Each row of the table is one of 7 crystals of space group Pmmm, and the columns give the mean nearest-neighbour distance, maximum atomic spin moment and density. All values come from calculations with PBEsol, run in VASP.

```
crystal	mean nearest-neighbour distance (Å)	max. spin moment of an atom (μB)	density (g/cm³)
Zn4Fe4CO	2.10	2.646	7.0
Mn2CoNi5	2.45	2.858	9.0
MnFePd2	2.65	3.547	10.0
Fe3Ni8Au	2.46	2.916	10.3
Mn2Ni4AuPd	2.57	3.489	10.9
AlCoNiPt	2.57	1.222	11.6
MnFePd5Pt	2.70	3.773	12.3
```

The density ranges from 7.0 g/cm³ for Zn4Fe4CO to 12.3 g/cm³ for MnFePd5Pt. Crystals with a larger mean nearest-neighbour distance mostly have a higher density as well, though not in every case. MnFePd2 and Mn2Ni4AuPd go against this tendency. The mean nearest-neighbour distance of MnFePd2 (2.65 Å) is larger than that of Mn2Ni4AuPd (2.57 Å), yet its density (10.0 g/cm³) is lower than the density of Mn2Ni4AuPd (10.9 g/cm³). For the 3 crystals in the table that contain palladium, the density averages 11.1 g/cm³, while the remaining crystals average 9.5 g/cm³.

These results do not tell whether every crystal listed can actually be made. Some are known only from calculations.